**Calculated density of states near the Fermi level, mean nearest-neighbour distance and formation energy of crystals that contain tantalum**

For 18 crystals that contain tantalum I ran PBEsol calculations in VASP 6.6.1. The table shows the resulting density of states near the Fermi level, mean nearest-neighbour distance and formation energy.

| crystal | structure | DOS within 0.2 eV of the Fermi level (states/eV per atom) | mean nearest-neighbour distance (Å) | formation energy (eV/atom) |
|---|---|---|---|---|
| ScTaC2 | R-3m | 0.1 | 2.234 | -0.7532 |
| BaSrTa2O6 | P4/mmm | 0.2 | 2.184 | -2.9855 |
| TaNbWSi6 | Fmm2 | 0.3 | 2.640 | -0.5116 |
| ZrTa3C4 | C2/m | 0.3 | 2.225 | -0.7508 |
| Ta3Mo3N4 | P4mm | 0.3 | 2.157 | -0.9005 |
| Ta2NbMoC2 | P3m1 | 0.3 | 2.153 | -0.5200 |
| TaSiGe | Fdd2 | 0.4 | 2.579 | -0.3770 |
| TaWC2 | R-3m | 0.4 | 2.192 | -0.2419 |
| Hf2TiTaN4 | Cmmm | 0.4 | 2.191 | -1.7412 |
| TaW7 | P-4m2 | 0.4 | 2.600 | 0.0630 |
| Ta2Al3Pt | R-3m | 0.4 | 2.637 | -0.5971 |
| Ta3VN2 | P3m1 | 0.4 | 2.107 | -0.9546 |
| HfTaW2Si4 | Pmmm | 0.5 | 2.561 | -0.1442 |
| Ti2Ta2VN5 | I4mm | 0.5 | 2.084 | -1.4711 |
| TaNbSe5 | I4mm | 0.5 | 2.426 | -0.2192 |
| TaNi | P4/nmm | 0.5 | 2.563 | -0.2525 |
| Ta3NbRu4 | I4/mmm | 0.8 | 2.700 | -0.2745 |
| HfTa | P-3m1 | 1.5 | 2.993 | 0.2489 |

Crystals with a larger mean nearest-neighbour distance mostly have a higher formation energy as well, though not in every case. I'd point to Ta2Al3Pt and TaWC2 as one exception. The mean nearest-neighbour distance is 2.637 Å for Ta2Al3Pt and 2.192 Å for TaWC2, while the formation energy is -0.5971 eV/atom for Ta2Al3Pt and -0.2419 eV/atom for TaWC2, so the formation energy of Ta2Al3Pt is lower despite its larger mean nearest-neighbour distance. With a mean nearest-neighbour distance of 2.184 Å for BaSrTa2O6 and 2.157 Å for Ta3Mo3N4, the two are close, yet the formation energy comes out at -2.9855 eV/atom and -0.9005 eV/atom.

Keep in mind that these calculations say nothing about whether every crystal here can be made. Some are only hypothetical.